### Crystals that contain lithium compared by minimum direct gaps

For 9 crystals that contain lithium, we calculated the minimum direct gaps with PBE+D3, using Quantum ESPRESSO, and collect the results here. Before these calculations, the crystal structures were relaxed with PBE. The mean atomic mass is not a calculated result but follows from the formula.

```
crystal,minimum direct gap (eV),mean atomic mass (u)
NaLi7O4 (P-43m),4.45,11.30
Li3PO4 (Pmn2_1),6.05,14.47
LiSiNO (Pca2_1),5.44,16.26
Na7LiB4O10 (P1),3.75,16.87
NaLiS2 (P3m1),1.04,23.51
Li2BrCl (R-3m),5.01,32.31
Na2LiBr2Cl (P3m1),4.28,41.36
Li2ZnCdP2 (P-4m2),0.93,42.27
CsLiS2 (P3m1),1.25,50.99
```

Of all entries, Li3PO4 has the largest minimum direct gap, at 6.05 eV, and Li2ZnCdP2 the smallest, at 0.93 eV. Crystals with a higher mean atomic mass tend to have a smaller minimum direct gap. LiSiNO runs against this trend: its mean atomic mass is higher than that of NaLi7O4 (16.26 u against 11.30 u), yet its minimum direct gap, at 5.44 eV, is larger than the 4.45 eV of NaLi7O4. Mean minimum direct gap: 4.92 eV for the 4 crystals that contain oxygen, 2.50 eV for the others.